We calculated the effective electron mass and band gap of 13 crystals that contain selenium with LDA, using GPAW 26.7.0, and collect the results here. Before these calculations, all structures had been relaxed with rev-vdW-DF2. Only the mean atomic mass is not a calculated result. It is obtained from the chemical formula. With LDA, calculated band gaps tend to come out smaller than measured values.

| crystal | structure | electron mass (mₑ) | mean atomic mass (u) | band gap (eV) |
|---|---|---|---|---|
| Ge8Te2Se3S3 | Pm | 0.252 | 73.1 | 0.3 |
| PtSn3Se8 | C2/m | 0.329 | 98.6 | 0.3 |
| Mo2Te3Se | P-6m2 | 0.661 | 108.9 | 0.3 |
| Sn2Pb2Te3Se | Pm | 0.183 | 139.2 | 0.3 |
| CrMoSe4 | P-6m2 | 1.403 | 77.3 | 0.4 |
| W2Te3Se | P-6m2 | 0.456 | 138.2 | 0.4 |
| GeSnSeS | Pmc2_1 | 0.288 | 75.6 | 0.4 |
| Ge3SnSe4 | Pm | 0.214 | 81.6 | 0.5 |
| ZnSnSe2 | R3m | 0.345 | 85.5 | 0.5 |
| Sn2Pb2Se3S | Pm | 0.182 | 115.1 | 0.6 |
| SeBr | Aea2 | 0.653 | 79.4 | 0.7 |
| WTeSe | Pnnm | 0.440 | 130.1 | 0.8 |
| Ge4SeS3 | Pm | 0.260 | 58.2 | 0.9 |

Sorting the crystals by mean atomic mass does not put them in any recognizable order of effective electron mass. In this table, CrMoSe4 has the largest effective electron mass, at 1.403 mₑ, and Sn2Pb2Se3S the smallest, at 0.182 mₑ.